# Mean nearest-neighbour distance, work function and density of states near the Fermi level for a set of films that contain nickel

PW91 calculations in SIESTA give the mean nearest-neighbour distance, work function and density of states near the Fermi level of the 13 films that contain nickel listed here.

```
crystal,crystal structure,film,mean nearest-neighbour distance (Å),work function (eV),DOS within 0.2 eV of the Fermi level (states/eV per atom)
Li2NiAuO4(100),I-4m2,10.8 Å,1.995,4.95,0.4
NiIrGe2(010),P2_1/m,3.6 Å,2.395,4.67,0.7
Al3Ni2(0001),P-3m1,19.6 Å,2.446,4.06,0.3
SrNi2GeAs(101),–,"8 Å, Ge at the surface",2.455,4.30,0.5
SrNi2As2(101),–,"8 Å, As at the surface",2.466,4.41,0.7
Ni3Mo(100),Pmmn,6.4 Å,2.492,4.78,1.1
Fe2Ni5Ru3(110),–,"9 Å, Fe at the surface",2.500,4.04,1.3
SrNi2SbAs(101),–,"8 Å, Sb at the surface",2.504,4.40,0.8
Ni5Ru3W2(110),–,"9 Å, W at the surface",2.533,4.22,1.3
Ni2CuIr(110),Pmmm,8.4 Å,2.539,5.01,1.7
Al2Ni5Ru3(110),–,"9 Å, Al at the surface",2.551,4.19,1.0
ZrNi(001),Cmcm,10.2 Å,2.587,3.36,0.9
NiW(101),P4/mmm,10.8 Å,2.605,4.68,0.8
```

At 5.01 eV, the work function of Ni2CuIr(110) is the largest in the table. At 3.36 eV, that of ZrNi(001) is the smallest. No clear link between mean nearest-neighbour distance and work function appears in these data. The mean nearest-neighbour distance hardly differs between ZrNi(001) (2.587 Å) and NiW(101) (2.605 Å), while the work function does (3.36 eV against 4.68 eV).